Crystals that contain lithium: computed minimum direct gaps

We look at 12 crystals that contain lithium in this table. The minimum direct gaps were calculated with HSE06+D3(BJ), using the unnamed code. The crystal structures were relaxed beforehand with a different method, PBE. Mean atomic mass comes straight from the chemical formula, not from the calculations.

| crystal | structure | minimum direct gap (eV) | mean atomic mass (u) |
|---|---|---|---|
| Na4LiH5 | I4/mmm | 4.92 | 10.39 |
| LiAlO2 | R-3m | 8.12 | 16.48 |
| Na4LiF5 | I4/mmm | 8.24 | 19.39 |
| Li2TaPO6 | R3 | 5.50 | 32.18 |
| Li2TaVO6 | R3 | 3.96 | 34.18 |
| Li2TaAsO6 | R3 | 4.73 | 36.57 |
| Li2TaNbO6 | R3 | 5.06 | 38.37 |
| Li2TaSbO6 | R3 | 4.98 | 41.26 |
| NaLiI6O16 | P-4 | 4.34 | 43.64 |
| LiGe2BiO6 | P4/mmm | 3.39 | 45.72 |
| Na4LiBr5 | I4/mmm | 5.26 | 49.84 |
| Cs2LiYCl6 | Fm-3m | 6.38 | 57.44 |

Na4LiF5 has the largest minimum direct gap in the table, at 8.24 eV. LiGe2BiO6 has the smallest minimum direct gap, at 3.39 eV. Sort the crystals by the minimum direct gap, and the mean atomic mass shows no clear pattern. Going down a group gives the series Li2TaPO6 5.50 eV, Li2TaAsO6 4.73 eV, Li2TaSbO6 4.98 eV. The minimum direct gap changes direction along the way.